### Calculated density of states near the Fermi level and Fermi velocity of crystals that contain copper

In this round I calculated density of states near the Fermi level and Fermi velocity for 10 crystals that contain copper using VASP with r2SCAN, and I list the values here. The starting point was a set of structures relaxed earlier with PBE. Unlike the other columns, the mean atomic mass needs no calculation beyond the formula.

```
crystal   structure  DOS within 0.2 eV of the Fermi level (states/eV per atom)  mean Fermi velocity (×10⁵ m/s)  mean atomic mass (u)
Al2Cu        P4/mmm                                                       0.27                          11.352                  39.2
LiZnCu2      P4/mmm                                                       0.28                          10.807                  49.9
NiCu2Sn       F-43m                                                       0.37                           8.795                  76.1
NiCuHg2      P4/mmm                                                       0.48                           6.836                 130.9
CuScO2       P4/mmm                                                       0.30                           5.081                  35.1
TiCoCuPd       P4mm                                                       0.33                           3.940                  69.2
TaAlCoCu       P4mm                                                       0.61                           3.642                  82.6
CuRh3          Pmmm                                                       1.28                           2.883                  93.1
TiCoCuRu       P4mm                                                       0.89                           2.437                  67.9
GaCuO2          R3m                                                       0.36                           1.705                  41.3
```

Among these results, GaCuO2 has the lowest Fermi velocity (1.705 ×10⁵ m/s) and Al2Cu the highest Fermi velocity (11.352 ×10⁵ m/s). I see a general tendency for a higher density of states near the Fermi level to go with a lower Fermi velocity. I note an exception in TaAlCoCu compared with GaCuO2: its density of states near the Fermi level is higher (0.61 states/eV per atom versus 0.36 states/eV per atom), while its Fermi velocity is higher (3.642 ×10⁵ m/s versus 1.705 ×10⁵ m/s). NiCu2Sn and CuScO2 break the tendency as well. In my results NiCu2Sn has the higher density of states near the Fermi level, 0.37 states/eV per atom against 0.30 states/eV per atom for CuScO2, while its Fermi velocity of 8.795 ×10⁵ m/s is higher than the 5.081 ×10⁵ m/s I obtained for CuScO2. Among the crystals that contain cobalt, 3 in all, the Fermi velocity averages 3.340 ×10⁵ m/s, against 6.780 ×10⁵ m/s for the others.